### Calculated shear modulus and Debye temperature of crystals of space group Pmc2_1

For 9 crystals of space group Pmc2_1, we calculated the shear modulus and Debye temperature with PBEsol, using VASP. The results are collected in the table below.

| crystal | shear modulus (GPa) | elastic Debye temperature (K) |
|---|---|---|
| NiRuSi2 | 116.02 | 574.5 |
| TiWO5 | 15.56 | 241.4 |
| AlBAsN | 67.57 | 573.5 |
| GaInAsN | 41.36 | 327.1 |
| GaAlSb2 | 29.51 | 265.2 |
| ZnBeS2 | 46.18 | 474.4 |
| ZnBeTe2 | 30.59 | 267.5 |
| MgCdSe2 | 14.59 | 200.9 |
| AlTlPN | 40.82 | 321.8 |

The Debye temperature ranges from 200.9 K for MgCdSe2 to 574.5 K for NiRuSi2. Every crystal takes the same position whether the table is ordered by Debye temperature or by shear modulus. Although the Debye temperature of NiRuSi2 (574.5 K) is close to that of AlBAsN (573.5 K), their shear moduli differ clearly, at 116.02 GPa and 67.57 GPa.